## Outward shift of the neighbours and maximum gap near the Fermi level for a set of silicon vacancies

For this exercise I calculated the outward shift of the neighbours and maximum gap near the Fermi level of 11 silicon vacancies with PBEsol, running VASP, and collected the results in the table below.

| crystal | crystal structure | defect | mean outward shift of neighbours (Å) | max. gap near the Fermi level (eV) |
|---|---|---|---|---|
| ZnSiN2 | R-3m | Si vacancy, cell of 27 atoms | 0.228 | 2.8 |
| SiC | R3m | Si vacancy (site 5 of 5), cell of 39 atoms | 0.263 | 0.4 |
| SrSi2 | Pnma | Si vacancy (site 2 of 3), cell of 23 atoms | 0.168 | 0.3 |
| Si2GeSnO8 | Cmmm | Si vacancy, cell of 23 atoms | 0.157 | 2.6 |
| Si3Bi4O12 | I-43d | Si vacancy, cell of 37 atoms | 0.218 | 3.4 |
| HfTiSi2O8 | P3 | Si vacancy (site 2 of 2), cell of 35 atoms | -0.439 | 2.3 |
| Si4SnC5 | R3m | Si vacancy (site 4 of 4), cell of 39 atoms | 0.274 | 0.6 |
| Si7Ge | P3m1 | Si vacancy (site 3 of 7), cell of 31 atoms | 0.371 | 0.4 |
| BeSiN2 | I-42d | Si vacancy, cell of 31 atoms | 0.647 | 3.5 |
| Si4GeSnN8 | Pm | Si vacancy (site 1 of 4), cell of 27 atoms | 0.239 | 1.6 |
| Li2SiO3 | Cmc2_1 | Si vacancy, cell of 35 atoms | -0.143 | 4.1 |

Maximum gap near the Fermi level does not follow outward shift of the neighbours here in any way I can make out. No crystal in the table has a maximum gap near the Fermi level above that of the Si vacancy in Li2SiO3 (4.1 eV) or below that of the Si vacancy in SrSi2 (0.3 eV). Among the 4 crystals that contain oxygen, the maximum gap near the Fermi level averages 3.1 eV. The remaining crystals average 1.4 eV.